# Properties of point defects in crystals that contain sulfur: outward shift of the neighbours, defect formation energy and maximum gap near the Fermi level

The following entries cover 11 point defects in crystals that contain sulfur. Their outward shift of the neighbours, defect formation energy and maximum gap near the Fermi level are calculated values, obtained with PBE+D3(BJ) in VASP 6.6.1.

```
crystal     crystal structure                                                                                             defect  mean outward shift of neighbours (Å)  defect formation energy (eV)  max. gap near the Fermi level (eV)
ZrHf3Se2S6                 Cm                                                   Se-on-S antisite (site 4 of 6), cell of 24 atoms                                  0.03                          0.53                                0.38
As2S3                    C2/m                                                         As vacancy (3-fold site), cell of 29 atoms                                  0.09                          2.17                                0.96
TiSnS4                  P-3m1                       S-on-Sn antisite, −1.2% biaxial strain in the (0001) plane, cell of 24 atoms                                 -0.11                          2.32                                0.23
HfSeS                    P2/m  Se-on-Hf antisite (next to 4 S and 2 Se), −3% biaxial strain in the (100) plane, cell of 24 atoms                                 -0.03                          5.46                                0.24
MoSeS                    P3m1                                                         Se vacancy (site 2 of 4), cell of 35 atoms                                 -0.03                          2.78                                0.37
W4SeS7                     Cm                                                          S vacancy (site 3 of 7), cell of 23 atoms                                 -0.04                          3.53                                0.37
Hf3SeS5                    Cm                                                Hf vacancy (next to 4 S and 2 Se), cell of 26 atoms                                  0.08                          6.81                                0.96
WMoSe2S2                   Cm                                          Mo-on-W antisite (next to 2 S and 4 Se), cell of 24 atoms                                  0.00                         -0.33                                0.75
WMoSeS3                  P3m1                                                                       Se vacancy, cell of 23 atoms                                 -0.04                          2.76                                0.47
Sb4S4I3Br                  Pm                                                    I-on-S antisite (site 3 of 4), cell of 24 atoms                                  0.22                          1.12                                1.19
HfPtS4                   P2/m                              Pt vacancy, +1.6% biaxial strain in the (100) plane, cell of 23 atoms                                  0.11                          4.14                                0.76
```

Crystals with a larger outward shift of the neighbours tend to have a larger maximum gap near the Fermi level as well, although the relation is not strict. Compared with the Se vacancy in WMoSeS3, the Se-on-Hf antisite in HfSeS has the larger outward shift of the neighbours (-0.03 Å against -0.04 Å) and yet the smaller maximum gap near the Fermi level (0.24 eV against 0.47 eV). Only neutral defects are treated, and the energies refer to atoms exchanged with the pure elements.